Calculated band gaps for crystals that contain selenium

For 6 crystals that contain selenium, the band gaps were calculated with PBE in Quantum ESPRESSO, and the results are collected below. The crystal structures had been relaxed beforehand with a different method, rVV10. Unlike the other columns, the mean atomic mass is not calculated but taken from the chemical formula.

| crystal | structure | mean atomic mass (u) | band gap (eV) |
|---|---|---|---|
| GePbSe3 | P3m1 | 103.35 | 0.00 |
| Ga3GeSbSe7 | P3m1 | 79.70 | 0.00 |
| GeBi3SbSe7 | P3m1 | 114.51 | 0.22 |
| Sc3GeSbSe7 | P3m1 | 73.50 | 0.86 |
| PdSe2 | Pa-3 | 88.12 | 0.00 |
| In3GeSbSe7 | P3m1 | 90.97 | 0.17 |

In this table, the mean atomic mass and the band gap show no clear relation to each other.